Calculated work function and surface energy of films with (100) faces that contain silicon

Calculations with PBE in GPAW gave the work function and surface energy of 18 films with (100) faces that contain silicon, which the table reports.

| crystal | crystal structure | film | work function (eV) | surface energy (J/m²) |
|---|---|---|---|---|
| TiNiSi(100) | Pnma | 12.3 Å | 4.69 | 2.655 |
| NiPdSi2(100) | P2_1 | 13.6 Å | 4.80 | 0.796 |
| NiSi(100) | Pnma | 5.2 Å | 4.91 | 2.060 |
| CoNi4Si10(100) | C2/m | 11.0 Å | 4.78 | 1.410 |
| Co2SiGe(100) | C2/m | 5.8 Å | 4.43 | 1.741 |
| Ru2SiGe(100) | P2_1 | 9.6 Å | 4.58 | 1.756 |
| ScZr3Si4(100) | Imm2 | 9.5 Å | 3.93 | 2.175 |
| LaIr2Si2(100) | I4/mmm | 6.2 Å | 4.11 | 1.736 |
| TiNbSi2Ge2(100) | C2 | 6.4 Å | 4.22 | 1.673 |
| Ti2SiSn(100) | Pmn2_1 | 7.6 Å | 4.03 | 1.373 |
| SrAuSi3(100) | I4mm | 4.5 Å | 4.00 | 0.707 |
| Pd2SiGe(100) | Pmn2_1 | 3.5 Å | 4.71 | 1.030 |
| HfNiSi2(100) | Pmn2_1 | 3.9 Å | 4.41 | 1.440 |
| PdPtSi2(100) | Pmn2_1 | 5.4 Å | 4.67 | 1.354 |
| Pt2Si(100) | I4/mmm | 4.0 Å | 5.29 | 1.449 |
| Si2Ge2SnC(100) | Imm2 | 7.7 Å | 4.75 | 1.048 |
| TiSi2(100) | Cmcm | 3.5 Å | 4.40 | 2.051 |
| Ni2Si(100) | Pnma | 10.0 Å | 4.67 | 1.748 |

Within this table, knowing the work function of a crystal does not indicate its surface energy.